**A look at maximum gap near the Fermi level, change in volume per atom and distance to the site's neighbours in point defects in crystals that contain oxygen**

For 7 point defects in crystals that contain oxygen, we calculated the maximum gap near the Fermi level, change in volume per atom and distance to the site's neighbours. The calculations used PBEsol and were carried out in Quantum ESPRESSO 7.5.

| crystal | crystal structure | defect | max. gap near the Fermi level (eV) | change in volume (%) | mean distance to neighbours (Å) |
|---|---|---|---|---|---|
| ScAl2InO6 | R3 | 25% Si | 2.58 | −1.5 | 1.82 |
| MgZn7O8 | P3m1 | In-doped, cell of 48 atoms | 0.44 | 1.7 | 2.09 |
| LiNbO3 | R3c | 25% Ru | 1.44 | 0.0 | 2.09 |
| BaSnO3 | P4/mmm | 25% In, −3% biaxial strain in the (001) plane | 2.00 | 1.5 | 2.09 |
| BaTiO3 | Amm2 | 16.7% H | 2.20 | 0.2 | 2.16 |
| Sc2SeSO | P6_3mc | 8.33% Ca | 0.38 | 3.3 | 2.28 |
| LaAuO2 | P6_3/mmc | 12.5% Cd | 2.42 | −1.5 | 2.37 |

The maximum gap near the Fermi level and the change in volume per atom mostly pull in opposite directions. A larger maximum gap near the Fermi level usually comes with a smaller change in volume per atom. BaSnO3 with 25% In and LiNbO3 with 25% Ru break the pattern. The maximum gap near the Fermi level of BaSnO3 with 25% In, 2.00 eV, is larger than the 1.44 eV of LiNbO3 with 25% Ru. Even so, its change in volume per atom is larger: 1.5 % against 0.0 %.